**Worked example: the Fermi velocity and formation energy of crystals of two elements**

In this example we consider 18 crystals of two elements. For each of them the Fermi velocity and formation energy were calculated at the r2SCAN level using the unnamed code, and the results are collected in the following table.

| crystal | structure | mean Fermi velocity (×10⁵ m/s) | formation energy (eV/atom) |
|---|---|---|---|
| Ti3In | P4/mmm | 2.471 | -0.137 |
| Ti2Ni | P-3m1 | 3.114 | -0.060 |
| Nb3Al | Immm | 3.427 | -0.147 |
| TiTa | Cmmm | 3.675 | 0.078 |
| LuTe | WC type | 3.847 | -1.275 |
| NiW | Pmma | 4.023 | 0.081 |
| ThBi | CsCl type | 4.026 | -0.644 |
| CO2 | fluorite | 4.080 | 2.493 |
| Ta2V | I4/mmm | 4.105 | 0.026 |
| ZrTa | Cmmm | 4.325 | 0.189 |
| NbTe | NiAs type | 4.601 | -0.174 |
| NiPd | R-3m | 5.070 | 0.028 |
| TiSi | NiAs type | 5.303 | -0.497 |
| NiGe | NiAs type | 7.348 | -0.236 |
| NiSi | P6_3/mmc | 7.537 | 0.033 |
| W2Mo | CdI2 type | 8.348 | 0.000 |
| In2Ir | P4/mmm | 8.613 | -0.209 |
| Al3Pt | P4/mmm | 8.796 | -0.491 |

We find no clear connection between Fermi velocity and formation energy among these crystals. Of the crystals in the table, CO2 has the highest formation energy, 2.493 eV/atom, and LuTe has the lowest, -1.275 eV/atom.